Change in volume per atom, substitution energy and distance to the site's neighbours of indium-doped crystals

Below are the change in volume per atom, substitution energy and distance to the site's neighbours of 12 indium-doped crystals. None of these numbers are measured. They come from PBEsol calculations done in the unnamed plane-wave code.

```
crystal     crystal structure                      defect  change in volume (%)  substitution energy (eV)  mean distance to neighbours (Å)
Cu2AgSn                Pmn2_1  In-doped, cell of 32 atoms                 -0.25                     -0.03                             2.80
CuAgHgSnS4                I-4  In-doped, cell of 32 atoms                 -0.17                     -0.10                             2.47
MgCd3Te4                  R3m  In-doped, cell of 32 atoms                  1.27                      0.91                             2.90
TaGe2                  P6_222  In-doped, cell of 27 atoms                  1.45                      0.96                             2.84
MoP                   WC type  In-doped, cell of 36 atoms                  2.02                      4.36                             2.58
ZrSiO4                 I4_1/a  In-doped, cell of 60 atoms                  2.37                      6.45                             2.01
AlGa3O6                    Cm  In-doped, cell of 30 atoms                  2.40                      1.64                             2.01
CaTiGeO5                 C2/c  In-doped, cell of 32 atoms                  2.44                      6.91                             2.13
Ti4Bi2O11                C2/m  In-doped, cell of 34 atoms                  2.61                      6.78                             2.14
SiGe4SnN8                 I-4  In-doped, cell of 28 atoms                  2.93                      2.00                             2.10
LaAlO3                   R-3c  In-doped, cell of 40 atoms                  3.83                      5.23                             2.09
WO3                    P4/ncc  In-doped, cell of 32 atoms                  5.77                      9.06                             2.06
```

On the whole, the substitution energy rises along with the change in volume per atom: where the change in volume per atom is larger, the substitution energy is usually higher too. The trend does not hold everywhere. In-doped SiGe4SnN8 has a larger change in volume per atom than In-doped ZrSiO4 (2.93 % vs. 2.37 %), and still its substitution energy (2.00 eV) is lower than that of In-doped ZrSiO4 (6.45 eV).